Computed values of formation energy, volume per atom and density for crystals that contain selenium

For this report, the formation energy, volume per atom and density of 10 crystals that contain selenium were calculated with PET-OMat-S+D3(BJ) using UPET, and the results are collected in the following table. The mean atomic mass in the table is not a result of the calculations, since it follows directly from the chemical formula.

```
crystal      structure  formation energy (eV/atom)  volume per atom (Å³)  mean atomic mass (u)  density (g/cm³)
HgPb3Se4            Pm                     -0.3149                33.773                   142             6.99
GeSn4Se5S5        P3m1                     -0.3935                23.478                    74             5.20
In8Te3Se3S2       P3m1                     -0.4128                30.800                   100             5.40
W3MoTe3Se4S         Pm                     -0.4406                21.367                   115             8.93
Sn2SeS3         Pmn2_1                     -0.4997                23.540                    69             4.85
TiSn3Se5S3          Pm                     -0.5961                23.523                    75             5.27
W4TeSe4S3         P3m1                     -0.6158                19.581                   106             9.01
WSeS                Cm                     -0.7508                18.815                    98             8.67
ZrHfSnSe6         P3m1                     -1.0188                24.851                    96             6.40
Zr3TiSe8          Pmm2                     -1.1334                24.705                    79             5.34
```

There is a tendency in the table for a higher mean atomic mass to go together with a higher density, even if not every crystal fits it. When HgPb3Se4 and W4TeSe4S3 are compared, the tendency is reversed: HgPb3Se4 has the higher mean atomic mass, 142 u against 106 u, yet its density is lower, 6.99 g/cm³ against 9.01 g/cm³. Although the atoms of HgPb3Se4 are heavier, it is the less dense of the two. This is because they take up more room, with a volume per atom of 33.773 Å³ compared with 19.581 Å³ for W4TeSe4S3, and density is the mean atomic mass divided by the volume per atom. The two ends of the range of density are W4TeSe4S3, with the highest density of 9.01 g/cm³, and Sn2SeS3, with the lowest density of 4.85 g/cm³.